I've put the minimum direct gap and ionisation energy of 9 sheets that contain lead into the table below. The figures come from HSE06@PBE calculations run in GPAW. The crystal structures themselves come from an earlier relaxation with rev-vdW-DF2.

<table>
<tr><th>crystal</th><th>form</th><th>minimum direct gap (eV)</th><th>ionisation energy (eV)</th></tr>
<tr><td>PbSe</td><td>3 layers</td><td>1.44</td><td>4.8</td></tr>
<tr><td>SnPb2O3</td><td>single layer</td><td>3.22</td><td>5.1</td></tr>
<tr><td>GePbO2</td><td>2 layers</td><td>3.41</td><td>5.2</td></tr>
<tr><td>PbI2</td><td>4 layers</td><td>2.98</td><td>6.5</td></tr>
<tr><td>PbC2O4</td><td>2 layers</td><td>4.35</td><td>6.7</td></tr>
<tr><td>PbIF</td><td>2 layers</td><td>2.82</td><td>6.9</td></tr>
<tr><td>CdPbBr4</td><td>single layer</td><td>4.29</td><td>7.3</td></tr>
<tr><td>PbBr2</td><td>parallel, Br over Pb</td><td>3.60</td><td>7.5</td></tr>
<tr><td>PbCl2</td><td>turned 180°, Cl over Cl</td><td>4.41</td><td>8.0</td></tr>
</table>

If you compare two crystals, the one with the higher ionisation energy usually has the larger minimum direct gap as well. Take PbIF and GePbO2, which do not fit: the ionisation energy of PbIF is higher (6.9 eV, against 5.2 eV for GePbO2), whilst its minimum direct gap is smaller (2.82 eV, against 3.41 eV). PbCl2 has the highest ionisation energy in the table, at 8.0 eV, and PbSe the lowest, at 4.8 eV.